The table below gives the volume per atom, lattice parameter c and minimum optical phonon frequency of 8 crystals of space group R-3c that contain oxygen, calculated with MACE-MPA-0+D3(BJ) in MACE.

\begin{tabular}{lrrr}
\hline
crystal & volume per atom (Å³) & c (Å) & min. optical phonon at Γ (cm⁻¹) \\
\hline
ScGaO3 & 10.4 & 12.8826 & -252.3 \\
YGaO3 & 11.2 & 12.9415 & -89.9 \\
ScAlO3 & 9.4 & 12.4562 & -219.3 \\
ScInO3 & 12.5 & 14.0438 & -158.8 \\
TeO3 & 11.8 & 13.1484 & 214.2 \\
MgGeO3 & 11.0 & 14.4167 & 29.2 \\
NaPO3 & 8.2 & 11.9127 & 86.8 \\
AlInO3 & 10.0 & 12.8614 & -142.8 \\
\hline
\end{tabular}

A larger lattice parameter c usually goes with a larger volume per atom in this table. This is a tendency, and it has exceptions. The tendency does not hold everywhere. Take MgGeO3 and TeO3: MgGeO3 has the larger lattice parameter c, 14.4167 Å against 13.1484 Å, but its volume per atom of 11.0 Å³ is smaller than the 11.8 Å³ of TeO3. If a negative number appears among the phonon frequencies below, it represents an imaginary frequency, and that signals that the structure is not stable in this form.